The formation energy, mean nearest-neighbour distance and density in the following table were computed in MACE with MACE-MPA-0+D3(BJ), for 17 crystals that contain oxygen.

| crystal | formation energy (eV/atom) | mean nearest-neighbour distance (Å) | density (g/cm³) |
|---|---|---|---|
| LuGaO3 (R32) | −2.92 | 2.054 | 8.37 |
| BaSrPt2O6 (P-6m2) | −1.61 | 2.200 | 7.89 |
| BiSbO4 (Cmmm) | −1.54 | 2.060 | 7.55 |
| La2Ag2Ge3O10 (I4/mmm) | −2.10 | 2.002 | 6.95 |
| MgHfAl2O6 (P4/mmm) | −2.88 | 1.954 | 6.15 |
| LuYSc2O6 (I-42m) | −3.56 | 2.094 | 6.12 |
| ZrHfSi2O8 (I-4m2) | −3.39 | 1.718 | 5.70 |
| Ca2TaAlO6 (P4/mmm) | −3.24 | 2.041 | 5.45 |
| Ca4Bi2O (I4/mmm) | −1.63 | 2.696 | 5.40 |
| SrZrO3 (Pnma) | −3.50 | 2.197 | 5.34 |
| Zn2Al3InO8 (Cm) | −2.46 | 1.916 | 5.08 |
| In2Si2O7 (C2/m) | −2.48 | 1.727 | 4.91 |
| Li4NbBi2SbO12 (Imm2) | −1.65 | 1.943 | 4.72 |
| GeO2 (I-42d) | −1.81 | 1.765 | 3.56 |
| Sc2Si2O7 (P2_1/m) | −3.34 | 1.701 | 3.43 |
| MgSiO3 (R-3c) | −2.76 | 1.695 | 3.15 |
| SnSiO4 (P6_3mc) | −2.11 | 1.667 | 2.56 |

On the whole, the density tends to be higher where the mean nearest-neighbour distance is larger. Compare Ca4Bi2O and LuGaO3: the mean nearest-neighbour distance is larger for Ca4Bi2O (2.696 Å, against 2.054 Å), but the density is lower (5.40 g/cm³, against 8.37 g/cm³). A further case is SrZrO3 compared with La2Ag2Ge3O10. Their mean nearest-neighbour distance values are 2.197 Å and 2.002 Å, so the larger mean nearest-neighbour distance belongs to SrZrO3, while their density values are 5.34 g/cm³ and 6.95 g/cm³, which means the density of SrZrO3 is lower. LuGaO3 has the highest density in the table, 8.37 g/cm³, and SnSiO4 the lowest, 2.56 g/cm³.